Here are 12 crystals of three elements with their effective hole masses. These values come from mBJ calculations run in VASP. Before these calculations, the structures had been relaxed with a different method, PBEsol. The mean atomic mass column needs no calculation at all, since the formula fixes it.

| crystal | hole mass (mₑ) | mean atomic mass (u) |
|---|---|---|
| MgGeO3 (Cm) | 5.90 | 29 |
| WMo3O12 (P1) | 2.84 | 41 |
| MgNiO2 (R-3m) | 2.04 | 29 |
| SnSiO4 (C2/m) | 1.86 | 35 |
| Si3SnO8 (C2/m) | 1.58 | 28 |
| MgZn2O3 (P3m1) | 1.37 | 34 |
| Na4I3Cl (Pm-3m) | 1.19 | 64 |
| FeSeS (Pmn2_1) | 0.81 | 56 |
| ZrNiGe (half-Heusler) | 0.60 | 74 |
| PbTiO3 (cubic perovskite) | 0.52 | 61 |
| ZnIn2Se4 (I-4) | 0.40 | 87 |
| Ca4PdSe6 (R-3c) | 0.38 | 67 |

There is a general tendency for the effective hole mass to be smaller when the mean atomic mass is higher, but it is a tendency, not a strict rule. For WMo3O12 and Si3SnO8, the mean atomic mass is 41 u and 28 u, and the effective hole mass is 2.84 mₑ and 1.58 mₑ. Here the crystal with the higher mean atomic mass has the larger effective hole mass, against the tendency. Of all the entries, Ca4PdSe6 has the smallest effective hole mass (0.38 mₑ), while MgGeO3 has the largest (5.90 mₑ). Splitting the table helps here: 3 crystals contain magnesium, with a mean effective hole mass of 3.10 mₑ, while the others average 1.13 mₑ.